## Results for crystals that contain nickel: mean nearest-neighbour distance, maximum atomic spin moment and density

The table lists the mean nearest-neighbour distance, maximum atomic spin moment and density of 10 crystals that contain nickel, calculated with PBEsol in the unnamed code. The mean atomic mass column is derived from each formula rather than computed.

```
crystal                mean atomic mass (u)  mean nearest-neighbour distance (Å)  max. spin moment of an atom (μB)  density (g/cm³)
Ni2GeO4F2 (Pnma)                      32.45                                1.822                              0.76            5.268
Ba6Ni5O15 (R32)                       52.21                                2.024                              1.51            6.388
Ni8AsC (P4/mmm)                       55.65                                2.067                              0.71            7.425
FeNi (CsCl type)                      57.27                                2.430                              2.69            8.610
FeCoNi6 (P4/mmm)                      58.37                                2.455                              2.79            9.217
Co2Ni2Cu (R-3m)                       59.76                                2.433                              1.62            9.388
CrNi10W (Cm)                          68.56                                2.447                              0.69           10.494
MnCo2Ni6Pd3 (Pm)                      70.35                                2.472                              3.40            9.928
Co3Ni3Ir (R3m)                        77.87                                2.451                              1.74           11.560
GdNiSb (half-Heusler)                112.57                                2.731                              6.92            8.939
```

The mean atomic mass and the mean nearest-neighbour distance mostly rise together across the table. The tendency fails for CrNi10W and FeCoNi6. Although CrNi10W has the higher mean atomic mass, 68.56 u against 58.37 u, its mean nearest-neighbour distance of 2.447 Å is smaller than the 2.455 Å of FeCoNi6. Of all entries, GdNiSb reaches the largest mean nearest-neighbour distance (2.731 Å) and Ni2GeO4F2 the smallest (1.822 Å).